We calculated the maximum atomic spin moment, bulk modulus and Young's modulus of 6 crystals of three elements using PBEsol as implemented in the unnamed code, and the results are collected in the following table. The column of mean atomic masses is derived from the formulas and is not a result of the calculations.

```
crystal           mean atomic mass (u)  max. spin moment of an atom (μB)  bulk modulus (GPa)  Young's modulus (GPa)
TiFe2O4 (spinel)                    32                             3.348              192.25                    144
CrPd3Pt (Cm)                       113                             2.686              199.32                    192
CoPtCl6 (R-3)                       58                             2.321               41.01                     65
NbAlCo2 (P4/mmm)                    59                             0.737              209.83                    259
TiIn3O6 (R3)                        49                             0.236              152.44                    146
NbRuO4 (Cmmm)                       43                             0.234              257.66                    215
```

- In general, a higher Young's modulus goes along with a higher bulk modulus in this set.
- Not all pairs follow the trend. For NbAlCo2, the Young's modulus is higher than for NbRuO4 (259 GPa against 215 GPa), while the bulk modulus of NbAlCo2 (209.83 GPa) is lower than that of NbRuO4 (257.66 GPa).
- Of all entries, NbAlCo2 shows the highest Young's modulus, 259 GPa, and CoPtCl6 the lowest, 65 GPa.